**Point defects in crystals that contain silicon: change in volume per atom and distance to the site's neighbours**

For 10 point defects in crystals that contain silicon, the change in volume per atom and distance to the site's neighbours given below were obtained from SevenNet-l3i5 calculations carried out in SevenNet 0.13.0.

```json
[
  {"crystal": "ZrPtSi", "crystal structure": "Pnma", "defect": "12.5% Ti", "change in volume (%)": -1.15, "mean distance to neighbours (Å)": 3.04},
  {"crystal": "TiCoSi", "crystal structure": "P-62m", "defect": "Bi-doped, cell of 27 atoms", "change in volume (%)": 3.69, "mean distance to neighbours (Å)": 2.70},
  {"crystal": "LaIrSi3", "crystal structure": "I4mm", "defect": "16.7% Al", "change in volume (%)": 1.94, "mean distance to neighbours (Å)": 2.66},
  {"crystal": "SiPb", "crystal structure": "wurtzite", "defect": "Sb-doped, cell of 36 atoms", "change in volume (%)": -0.48, "mean distance to neighbours (Å)": 2.63},
  {"crystal": "Si2Ge3Sn", "crystal structure": "Cm", "defect": "Ga-doped, cell of 36 atoms", "change in volume (%)": 0.39, "mean distance to neighbours (Å)": 2.51},
  {"crystal": "Si7Ge", "crystal structure": "R3", "defect": "As-doped, cell of 32 atoms", "change in volume (%)": -0.02, "mean distance to neighbours (Å)": 2.49},
  {"crystal": "Si2Ge", "crystal structure": "Cm", "defect": "25% Ga", "change in volume (%)": 1.14, "mean distance to neighbours (Å)": 2.43},
  {"crystal": "MgSiN2", "crystal structure": "R-3m", "defect": "Zn-doped, cell of 28 atoms", "change in volume (%)": 0.42, "mean distance to neighbours (Å)": 2.20},
  {"crystal": "TiSiN2O", "crystal structure": "Cm", "defect": "16.7% F", "change in volume (%)": -0.08, "mean distance to neighbours (Å)": 1.96},
  {"crystal": "CaFe2Si4O12", "crystal structure": "C2", "defect": "N-doped, cell of 38 atoms", "change in volume (%)": 0.17, "mean distance to neighbours (Å)": 1.73}
]
```

Within this set, the change in volume per atom gives no useful indication of the distance to the site's neighbours. No crystal in the table exceeds the distance to the site's neighbours of ZrPtSi with 12.5% Ti (3.04 Å), and none falls below that of N-doped CaFe2Si4O12 (1.73 Å).